## Log entry: effective electron mass, effective hole mass and minimum direct gap of single layers

Here are effective electron mass, effective hole mass and minimum direct gap for 8 single layers. All values come from GLLB-SC calculations run in GPAW 26.7.0. The structures used here were relaxed with PBEsol first.

| crystal | electron mass (mₑ) | hole mass (mₑ) | minimum direct gap (eV) |
|---|---|---|---|
| MoS3 | 1.0 | 1.36 | 1.24 |
| As2S3 | 0.9 | 0.64 | 3.77 |
| In2Sb2Te2SeS3 | 0.6 | 0.57 | 2.11 |
| Hf2SnS6 | 0.5 | 0.48 | 2.73 |
| W2MoTe6 | 0.4 | 0.49 | 1.64 |
| W2SeS3 | 0.4 | 0.42 | 2.50 |
| GaIn2Sb3Te9 | 0.3 | 0.29 | 0.58 |
| PbS | 0.2 | 0.19 | 2.88 |

We see no clear connection between minimum direct gap and effective hole mass for these crystals. As2S3 comes out with the largest minimum direct gap, 3.77 eV. The smallest minimum direct gap belongs to GaIn2Sb3Te9, at 0.58 eV.